## The bulk modulus and Fermi velocity of crystals that contain phosphorus

Calculations with PBEsol, performed in the unnamed plane-wave code, provide the bulk modulus and Fermi velocity of 7 crystals that contain phosphorus, which are shown in the table.

```
crystal	bulk modulus (GPa)	mean Fermi velocity (×10⁵ m/s)
SnP (rock salt)	84	14.0
InP (rock salt)	85	7.5
GaP (rock salt)	99	8.3
AlP (rock salt)	109	6.6
AlP (NiAs type)	111	5.8
Nb2AsP (Imm2)	190	3.1
HfMoPC (P3m1)	221	3.2
```

The Fermi velocity ranges from 3.1 ×10⁵ m/s for Nb2AsP to 14.0 ×10⁵ m/s for SnP. Crystals with a higher Fermi velocity tend to have a lower bulk modulus, although the relation is not strict. The comparison of GaP with InP runs against this pattern. Although GaP has a higher Fermi velocity (8.3 ×10⁵ m/s versus 7.5 ×10⁵ m/s), its bulk modulus of 99 GPa is higher than that of InP (85 GPa). The series AlP (rock salt) 6.6 ×10⁵ m/s, GaP 8.3 ×10⁵ m/s, InP 7.5 ×10⁵ m/s differs only in one element, taken from successive rows of the same group, and its Fermi velocity changes direction along the way.